# Maximum atomic spin moment and volume per atom of crystals that contain vanadium, a worked exercise

The maximum atomic spin moment and volume per atom of 8 crystals that contain vanadium appear in the table that follows. They come from calculations with PBE+U, carried out in VASP 6.6.1. Unlike the other columns, the mean atomic mass needs no calculation beyond the formula itself.

```
crystal           max. spin moment of an atom (μB)  volume per atom (Å³)  mean atomic mass (u)
Y3VO7 (C222_1)                                 0.0                 12.97                  39.1
KV6O15F (Amm2)                                 0.6                 11.85                  26.2
VCd2O4 (P4_322)                                1.0                 13.41                  48.5
Sr2VSO6 (P-1)                                  1.9                 11.75                  35.4
VPbB3O7 (Cmme)                                 1.9                  9.68                  33.5
SrV2F8 (C2/m)                                  1.9                 11.57                  31.0
Li3V2CrO6 (C2/m)                               2.9                  9.34                  22.6
NaV4Mn3O12 (P-1)                               4.5                 10.50                  29.2
```

As a general tendency, where the maximum atomic spin moment is larger, the volume per atom is smaller. Compare VCd2O4 with Y3VO7. The maximum atomic spin moment of VCd2O4 is larger (1.0 μB against 0.0 μB), while its volume per atom is larger (13.41 Å³ against 12.97 Å³).